Computed outward shift of the neighbours and maximum shift of a host atom for germanium vacancies

Listed below are the outward shift of the neighbours and maximum shift of a host atom of 12 germanium vacancies. All values were calculated with PBEsol in CP2K.

| crystal | crystal structure | defect | mean outward shift of neighbours (Å) | max. shift of a host atom (Å) |
|---|---|---|---|---|
| GeO2 | P4_12_12 | Ge vacancy, cell of 23 atoms | -0.415 | 0.744 |
| SiGe3 | P3m1 | Ge vacancy (site 5 of 9), cell of 35 atoms | -0.606 | 2.166 |
| Si3Ge2Sn | Imm2 | Ge vacancy (next to 2 Ge and 2 Sn), cell of 29 atoms | -0.384 | 0.506 |
| Si3Ge5Sn2 | R3m | Ge vacancy (site 5 of 5), cell of 29 atoms | -0.531 | 2.235 |
| Ge2PbC3 | P3m1 | Ge vacancy (site 2 of 2), cell of 23 atoms | 0.093 | 0.358 |
| NbGe2 | P6_222 | Ge vacancy, cell of 26 atoms | -0.037 | 0.188 |
| Si5Ge7 | P3m1 | Ge vacancy (site 5 of 7), cell of 47 atoms | -0.370 | 0.422 |
| Ge4Te3S | Pm | Ge vacancy (next to 1 S and 5 Te), cell of 31 atoms | -0.022 | 0.263 |
| GeSn2Te2Se | P3m1 | Ge vacancy, cell of 23 atoms | 0.009 | 0.394 |
| CsRbGe2Br6 | Pm | Ge vacancy (site 2 of 2), cell of 29 atoms | -0.232 | 1.750 |
| Li2CdGe | Heusler | Ge vacancy, cell of 31 atoms | -0.023 | 0.081 |
| Ca2Pd3Ge | R-3m | Ge vacancy, cell of 23 atoms | 0.019 | 0.076 |

Of all entries, the Ge vacancy in Ge2PbC3 has the largest outward shift of the neighbours and the Ge vacancy in SiGe3 the smallest outward shift of the neighbours, with 0.093 Å and -0.606 Å. Where the outward shift of the neighbours is larger, the maximum shift of a host atom is mostly smaller. One exception is the Ge vacancy in Ge2PbC3, whose outward shift of the neighbours (0.093 Å) is larger than that of the Ge vacancy in Li2CdGe (-0.023 Å) while its maximum shift of a host atom (0.358 Å) is larger than that of the Ge vacancy in Li2CdGe (0.081 Å). Crystals that contain silicon (4 in the table) average -0.473 Å in outward shift of the neighbours, the others -0.076 Å.